**Results for crystals that contain sulfur: volume per atom, density and formation energy**

Calculated volume per atom, density and formation energy (method rev-vdW-DF2, code VASP 6.6.1) are tabulated for 10 crystals that contain sulfur. Mean atomic masses are taken from the chemical formula, not calculated.

\begin{tabular}{lrrrrr}
\hline
crystal & structure & volume per atom (Å³) & mean atomic mass (u) & density (g/cm³) & formation energy (eV/atom) \\
\hline
Hg4Se3S & P-1 & 26.66 & 133.92 & 8.34 & -0.118 \\
Pt4Te6SeS & Pm & 23.99 & 138.08 & 9.56 & -0.258 \\
CuS & wurtzite & 17.38 & 47.80 & 4.57 & -0.267 \\
Pb4P2Te2S5 & R-3m & 25.18 & 100.48 & 6.63 & -0.343 \\
Nb3WTe7S & Pm & 25.32 & 115.65 & 7.59 & -0.389 \\
W4Te3Se4S & Pm & 22.19 & 122.18 & 9.14 & -0.400 \\
NiSBr & Pmmn & 19.89 & 56.89 & 4.75 & -0.520 \\
Ca2Si2Te3S3 & C2/m & 24.53 & 61.53 & 4.16 & -0.827 \\
NbFeS4 & Pm & 17.26 & 46.17 & 4.44 & -0.848 \\
ZrSnS4 & Cm & 23.06 & 56.36 & 4.06 & -1.042 \\
\hline
\end{tabular}

Where the density is higher, the formation energy is usually higher too. W4Te3Se4S and CuS do not follow this: W4Te3Se4S has the higher density (9.14 g/cm³ against 4.57 g/cm³), but its formation energy is lower (−0.400 eV/atom against −0.267 eV/atom). The 3 crystals that contain selenium have a mean formation energy of −0.259 eV/atom. For the others, the mean is −0.605 eV/atom. The formation energy ranges from −1.042 eV/atom for ZrSnS4 to −0.118 eV/atom for Hg4Se3S.